**Data set of point defects in crystals that contain oxygen: maximum shift of a host atom, outward shift of the neighbours and maximum atomic spin moment**

The maximum shift of a host atom, outward shift of the neighbours and maximum atomic spin moment listed here for 11 point defects in crystals that contain oxygen are calculated values. We obtained them with PBE in the unnamed code.

```
crystal,crystal structure,defect,max. shift of a host atom (Å),mean outward shift of neighbours (Å),max. spin moment of an atom (μB)
Zn2Al3InO8,Cm,"Al vacancy (site 2 of 3), cell of 27 atoms",0.90,0.31,0.38
Ba2NaOsO6,Fm-3m,"O vacancy, cell of 29 atoms",0.70,0.17,0.64
Ba2MnO3,C2/c,"Ba vacancy (site 1 of 2), cell of 23 atoms",0.53,0.24,3.50
Ti3WO8,Cmmm,"O vacancy (site 1 of 3), cell of 23 atoms",0.40,0.32,0.06
Al2O3,C2/m,"Al vacancy (6-fold site), cell of 29 atoms",0.37,0.22,0.42
Y2O3,Ia-3,"Y vacancy (site 1 of 2), cell of 39 atoms",0.30,0.25,0.35
MgZnO2,P-4m2,"Mg vacancy, cell of 31 atoms",0.24,0.23,0.28
LaCuO2,R-3m,"Cu vacancy, cell of 31 atoms",0.22,0.22,0.13
Li2MgMn3O8,R-3m,"Li-on-Mn antisite, cell of 28 atoms",0.18,0.13,2.44
MnO,R-3m,"O vacancy, cell of 27 atoms",0.10,-0.10,4.04
GaBO3,R-3c,"B vacancy, cell of 39 atoms",0.07,0.07,0.74
```

Across the table, a larger outward shift of the neighbours tends to go with a larger maximum shift of a host atom. The Y vacancy in Y2O3 and the O vacancy in Ba2NaOsO6 are an example where the tendency fails: the outward shift of the neighbours of the Y vacancy in Y2O3 is larger (0.25 Å against 0.17 Å), and still its maximum shift of a host atom, 0.30 Å, is smaller than the 0.70 Å found for the O vacancy in Ba2NaOsO6.